Here we collect calculated values of the volume per atom, density and lattice thermal conductivity at 300 K for 11 crystals that contain bismuth. Every value comes from PET-MAD-S 1.6 calculations run in UPET.

| crystal | volume per atom (Å³) | density (g/cm³) | lattice thermal conductivity at 300 K (W/(m K)) |
|---|---|---|---|
| LuBi2ClO4 (P4/mmm) | 16.376 | 8.776 | 5.15 |
| LaBi2ClO4 (P4/mmm) | 17.918 | 7.603 | 3.92 |
| YNiBi (half-Heusler) | 22.412 | 8.806 | 6.47 |
| CaMg2Bi2 (P-3m1) | 30.432 | 5.529 | 3.84 |
| RbBiS2 (R-3m) | 29.024 | 5.129 | 1.35 |
| YBi2ClO4 (P4/mmm) | 16.729 | 7.523 | 6.34 |
| KMgBi (P4/nmm) | 33.474 | 4.504 | 2.97 |
| SrMg2Bi2 (P-3m1) | 32.421 | 5.677 | 4.17 |
| KBiS2 (R-3m) | 27.404 | 4.729 | 1.82 |
| BaMg2Bi2 (P-3m1) | 34.609 | 5.795 | 4.87 |
| Ga2InBi2As (I-4m2) | 30.776 | 6.719 | 4.76 |

There is a tendency, rather than a strict rule, for a higher lattice thermal conductivity at 300 K to accompany a higher density. The trend does not hold for BaMg2Bi2 and LaBi2ClO4. Although the lattice thermal conductivity at 300 K of BaMg2Bi2 is higher (4.87 W/(m K) against 3.92 W/(m K)), its density of 5.795 g/cm³ is lower than the 7.603 g/cm³ of LaBi2ClO4. Compare also KMgBi with RbBiS2. Of the two, KMgBi has the higher lattice thermal conductivity at 300 K, 2.97 W/(m K) as opposed to 1.35 W/(m K), and yet the lower density, 4.504 g/cm³ as opposed to 5.129 g/cm³. Down the group, the lattice thermal conductivity at 300 K climbs steadily: CaMg2Bi2 3.84 W/(m K), SrMg2Bi2 4.17 W/(m K), BaMg2Bi2 4.87 W/(m K). The highest lattice thermal conductivity at 300 K in the table belongs to YNiBi, at 6.47 W/(m K), and the lowest to RbBiS2, at 1.35 W/(m K).

Whether all of these crystals can be made is not something these calculations reveal, and some exist only on paper.